**Calculated band gap and shear modulus of crystals with the zinc-blende structure**

Listed below are 8 crystals with the zinc-blende structure with their band gap and shear modulus. All values were computed with optB88-vdW using SIESTA.

| crystal | band gap (eV) | shear modulus (GPa) |
|---|---|---|
| AlSb | 1.3 | 28.8 |
| CdSe | 0.5 | 13.9 |
| CdO | 0.0 | 15.3 |
| CdS | 1.1 | 16.0 |
| InAs | 0.0 | 23.7 |
| SrO | 2.5 | 12.0 |
| InP | 0.4 | 30.2 |
| HgTe | 0.0 | 11.6 |

Values of band gap along a group: CdO 0.0 eV, CdS 1.1 eV, CdSe 0.5 eV. The steps down the group do not all change the band gap in the same direction. Within this set, the band gap gives no useful indication of the shear modulus.